For 16 crystals that contain scandium, the table gives the elastic constant C13, Young's modulus and elastic constant C33 as calculated with PET-OMAD-S in UPET.

\begin{tabular}{lrrr}
\hline
crystal & C13 (GPa) & Young's modulus (GPa) & C33 (GPa) \\
\hline
Lu2Sc2Si3 (P-6m2) & 51 & 43 & 85.44 \\
Sc2CS (P3m1) & 66 & 47 & 121.71 \\
LaScPb (I4/mmm) & 36 & 54 & 91.54 \\
Sc2GaCu (P4/mmm) & 71 & 107 & 115.72 \\
ScInN2 (P-4m2) & 116 & 117 & 173.92 \\
ScCu2 (I4/mmm) & 81 & 123 & 178.88 \\
YSc3As4 (R-3m) & 58 & 128 & 133.41 \\
Sc6CdB2Sb (P4/mmm) & 28 & 135 & 176.50 \\
Sc2PC2 (I4/mmm) & 32 & 175 & 447.51 \\
LaSc2N3 (P-3m1) & 109 & 199 & 328.32 \\
Sc2GaIn2N5 (R-3m) & 95 & 233 & 359.95 \\
Y2Sc2InN5 (R3m) & 93 & 276 & 343.14 \\
Sc4In3N7 (R3m) & 96 & 287 & 350.92 \\
YSc2GaN4 (I4/mmm) & 124 & 295 & 387.97 \\
Sc4GaN5 (I4/mmm) & 112 & 365 & 377.70 \\
Sc3AlN4 (I4/mmm) & 120 & 390 & 431.88 \\
\hline
\end{tabular}

The highest Young's modulus belongs to Sc3AlN4 (390 GPa), the lowest Young's modulus to Lu2Sc2Si3 (43 GPa). Crystals with a higher Young's modulus mostly have a higher elastic constant C33 as well. Sc4In3N7 and Sc2PC2 run against this tendency. Sc4In3N7 has the higher Young's modulus, 287 GPa against 175 GPa, but its elastic constant C33, 350.92 GPa, is lower than the 447.51 GPa of Sc2PC2. The 8 crystals that contain nitrogen have a mean Young's modulus of 270 GPa. The others have a mean of 102 GPa.

Whether every crystal listed here can be made is not determined by these calculations, and some are known only as calculated structures.